## Table of density and formation energy for crystals that contain selenium

The density and formation energy in this table belong to 9 crystals that contain selenium and result from calculations with revPBE+D3(BJ) in CP2K 2026.2. Note the difference in origin: the calculations give the other values, while the formula gives the mean atomic mass.

| crystal | density (g/cm³) | mean atomic mass (u) | formation energy (eV/atom) |
|---|---|---|---|
| AlGa2InSe6 (R3) | 5.7 | 76 | -0.5280 |
| GaInSe2 (P-6m2) | 5.4 | 86 | -0.5108 |
| AgTe2Se (I4/mmm) | 7.4 | 111 | -0.0233 |
| AgSe3 (Im-3m) | 7.1 | 86 | -0.0062 |
| BiSbTe2Se (R3m) | 7.4 | 133 | -0.2529 |
| In2Se3 (R-3m) | 6.3 | 93 | -0.5237 |
| Bi2Sb6Te10SeS (Pm) | 7.1 | 127 | -0.1905 |
| Li3InSe2 (Cmme) | 2.7 | 49 | -0.6089 |
| AgBiSe2 (P4/mmm) | 8.2 | 119 | -0.1651 |

AgBiSe2 has the highest density in the table, 8.2 g/cm³, and Li3InSe2 has the lowest, 2.7 g/cm³. As the mean atomic mass rises, the density tends to rise too. Bi2Sb6Te10SeS and AgTe2Se go against the tendency. The mean atomic mass of Bi2Sb6Te10SeS is higher (127 u, compared with 111 u), and still its density is lower: 7.1 g/cm³ compared with 7.4 g/cm³. Bi2Sb6Te10SeS carries the heavier atoms, yet AgTe2Se is the denser crystal. This follows from the space each atom takes: 29.8 Å³ in Bi2Sb6Te10SeS against 24.9 Å³ in AgTe2Se. Averaged over the 4 crystals that contain indium, the density comes to 5.0 g/cm³. The other crystals give a mean of 7.4 g/cm³.